Calculated volume per atom, density and formation energy for crystals of space group R-3m

Listed below are 12 crystals of space group R-3m together with their volume per atom, density and formation energy, as obtained from calculations with PET-OMAD-S in UPET. The column for mean atomic mass requires no calculation, since it is determined by the chemical formula.

```
crystal     volume per atom (Å³)  density (g/cm³)  mean atomic mass (u)  formation energy (eV/atom)
IrMo                      14.628            16.36                 144.1                      -0.120
ZrWC2                     11.274            11.01                  74.8                      -0.497
Zr2AlRh4Sb                16.170             9.54                  92.9                      -0.835
Ag2Sn                     19.492             9.50                 111.5                       0.069
LiLa2Ag3                  22.034             7.64                 101.4                      -0.249
GaIn4Sb4As                25.546             7.09                 109.1                      -0.001
YZrN2                     12.815             6.74                  52.0                      -1.964
ZrCdH6                     7.360             5.91                  26.2                      -0.042
YSc4N5                    11.751             4.79                  33.9                      -2.025
TiAlC2                     9.771             4.20                  24.7                      -0.156
Mg4GaSb                   23.893             3.34                  48.1                      -0.239
Ca2Mg3Si                  24.251             2.07                  30.2                      -0.149
```

As a rule, though not without exceptions, a higher density is accompanied by a higher mean atomic mass. Against this tendency, ZrWC2 has a higher density than GaIn4Sb4As (11.01 g/cm³ and 7.09 g/cm³) but a lower mean atomic mass (74.8 u and 109.1 u). GaIn4Sb4As is less dense than ZrWC2 even though its atoms are heavier. The reason is that they take up more room, with a volume per atom of 25.546 Å³ against 11.274 Å³. Among the entries, IrMo has the highest density, at 16.36 g/cm³, and Ca2Mg3Si has the lowest density, at 2.07 g/cm³.